Table of transverse speed of sound and elastic constant C12 for crystals that contain silver

Here are 10 crystals that contain silver. The transverse speed of sound and elastic constant C12 in each row come from PET-OMat-S calculations run in UPET 0.3.1.

\begin{tabular}{lrrr}
\hline
crystal & structure & transverse speed of sound (km/s) & C12 (GPa) \\
\hline
TaAgO3 & cubic perovskite & 3.08 & 103 \\
NiAgRu2 & P4/mmm & 2.54 & 174 \\
Co2Cu2Ag & R-3m & 2.34 & 115 \\
AlAgRhRu & F-43m & 2.28 & 161 \\
AlAgHg2S4 & I-42m & 1.79 & 49 \\
GaAgTe2 & I-42d & 1.67 & 34 \\
Ni2AgTe4 & spinel & 1.65 & 50 \\
NbVAg2O6 & R3 & 1.59 & 93 \\
AgSn3 & P-6m2 & 1.28 & 48 \\
CuAgBr2 & R3m & 1.16 & 26 \\
\hline
\end{tabular}

Crystals with a higher elastic constant C12 mostly have a higher transverse speed of sound too. Compare AlAgRhRu and TaAgO3. The elastic constant C12 of AlAgRhRu is higher, 161 GPa against 103 GPa, but its transverse speed of sound is lower: 2.28 km/s against 3.08 km/s. The same thing happens with NbVAg2O6 and AlAgHg2S4. The elastic constant C12 of NbVAg2O6 is higher (93 GPa against 49 GPa), but its transverse speed of sound, 1.59 km/s, is lower than that of AlAgHg2S4, which is 1.79 km/s. The transverse speed of sound ranges from 1.16 km/s for CuAgBr2 up to 3.08 km/s for TaAgO3.